## Computed band gap, volume per atom and density for a set of crystals of space group P-62m

For 9 crystals of space group P-62m, the band gap, volume per atom and density were calculated with rev-vdW-DF2 in VASP and are given in the table.

| crystal | band gap (eV) | volume per atom (Å³) | density (g/cm³) |
|---|---|---|---|
| AlBP2 | 0.000 | 18.34 | 2.257 |
| GaPN2 | 0.000 | 12.09 | 4.421 |
| Nb2WMo3Se6S6 | 0.000 | 19.54 | 6.250 |
| NbW2Mo3Se6S6 | 0.000 | 19.28 | 6.768 |
| GaInN2 | 0.313 | 17.48 | 5.049 |
| B6P5N | 0.416 | 15.71 | 2.059 |
| GaBN2 | 2.325 | 11.50 | 3.918 |
| AlBN2 | 2.551 | 11.12 | 2.456 |
| AlB5N6 | 3.793 | 9.52 | 2.400 |

Of all entries, Nb2WMo3Se6S6 has the largest volume per atom, at 19.54 Å³, and AlB5N6 the smallest, at 9.52 Å³. Crystals with a larger band gap mostly have a smaller volume per atom. The tendency fails for GaInN2 and GaPN2. Although GaInN2 has the larger band gap (0.313 eV against 0.000 eV), its volume per atom is larger (17.48 Å³ against 12.09 Å³). Averaged over the 6 crystals that contain nitrogen, the volume per atom is 12.90 Å³. For the remaining crystals it is 19.05 Å³.